Results for crystals of space group Pmmm: maximum atomic spin moment, density and degree of spin polarisation near the Fermi level

We calculated maximum atomic spin moment, density and degree of spin polarisation near the Fermi level for 6 crystals of space group Pmmm. The method was PBEsol and the program was VASP 6.6.1. The results are collected in the table below.

| crystal | max. spin moment of an atom (μB) | density (g/cm³) | degree of spin polarisation (%) |
|---|---|---|---|
| Mn2NClF2 | 3.076 | 4.44 | 41 |
| Sr2CaFeO4 | 2.905 | 4.69 | 29 |
| Fe2CoCu | 2.396 | 8.87 | 36 |
| Co3Cu | 1.615 | 9.39 | 72 |
| NbCoNiRu | 0.672 | 10.25 | 2 |
| ScCoH2 | 0.104 | 4.88 | 0 |

For the density, the two ends of the range are NbCoNiRu and Mn2NClF2. NbCoNiRu sits at the top with 10.25 g/cm³, and Mn2NClF2 sits at the bottom with 4.44 g/cm³. Most crystals with a larger maximum atomic spin moment have a lower density. This is a tendency, not a strict rule. Not every pair fits. Compare Co3Cu (maximum atomic spin moment 1.615 μB, density 9.39 g/cm³) with ScCoH2 (maximum atomic spin moment 0.104 μB, density 4.88 g/cm³). The maximum atomic spin moment is larger for Co3Cu, and yet the density is higher.